# Maximum gap near the Fermi level, outward shift of the neighbours and maximum shift of a host atom of point defects in crystals that contain tungsten

The calculations used PBE in the unnamed code and cover 11 point defects in crystals that contain tungsten. For each, the table gives the maximum gap near the Fermi level, outward shift of the neighbours and maximum shift of a host atom.

```
crystal     crystal structure                                                     defect  max. gap near the Fermi level (eV)  mean outward shift of neighbours (Å)  max. shift of a host atom (Å)
WMoO6                    P4mm                         W-on-Mo antisite, cell of 32 atoms                               0.291                                 0.006                          0.014
WS2                         –                   S-on-W antisite, sheet, cell of 36 atoms                               0.497                                 0.065                          0.108
W2MoSeS5                    –  W vacancy (next to 5 S and 1 Se), sheet, cell of 26 atoms                               0.641                                 0.018                          0.267
WSeS                        –                         W vacancy, sheet, cell of 35 atoms                               0.652                                 0.035                          0.119
WO3                    P4/nmm                  O vacancy (next to 1 W), cell of 31 atoms                               0.808                                 0.445                          0.445
WMoTe4                      –                  Mo-on-W antisite, sheet, cell of 36 atoms                               1.014                                -0.003                          0.005
Li2CuWMoO8                 P1          Cu-on-Li antisite (site 2 of 2), cell of 26 atoms                               1.063                                -0.029                          0.097
WMoS4                       –                  W-on-Mo antisite, sheet, cell of 36 atoms                               1.690                                 0.000                          0.005
Sr2MgWO6                 I4/m                         W-on-Mg antisite, cell of 40 atoms                               2.142                                -0.074                          0.120
SrWO4                  I4_1/a                                O vacancy, cell of 23 atoms                               2.509                                 0.066                          0.246
CsInWMoO8                P3m1                  O vacancy (site 2 of 4), cell of 35 atoms                               2.860                                 0.264                          0.264
```

The data give no clear sign that the maximum gap near the Fermi level depends on the maximum shift of a host atom.